This table holds calculated band gaps for 10 crystals that contain aluminium. The calculations used PBE and were run in CP2K. Before these calculations, I relaxed the crystal structures with PBEsol. The mean atomic mass in the table is not a result of the calculations. It follows from the formula of each crystal.

```
crystal     structure  mean atomic mass (u)  band gap (eV)
TiAlNiRu         P4mm                 58.65          0.000
La2TiAlS6      P4/mmm                 54.50          0.000
TiNbAl2Co4       Pmm2                 53.81          0.000
Al4CuRu        P4/mmm                 45.42          0.000
Al4CoNi2Cu       Pmmm                 43.47          0.000
Al3Ga2InP6         Pm                 43.42          1.560
Sc2AlInN4          Cm                 35.97          1.317
AlGaO3             R3                 28.94          3.974
Sc2AlN3          C2/c                 26.49          0.518
Al2SiO5          Cmcm                 20.26          5.586
```

Crystals that contain titanium (3 of them) average 0.000 eV in band gap, while the others average 1.851 eV. The mean atomic mass and the band gap tend to move in opposite directions in this set. Al3Ga2InP6 does not follow this: its mean atomic mass is higher than that of Sc2AlN3 (43.42 u against 26.49 u), yet its band gap is larger (1.560 eV against 0.518 eV).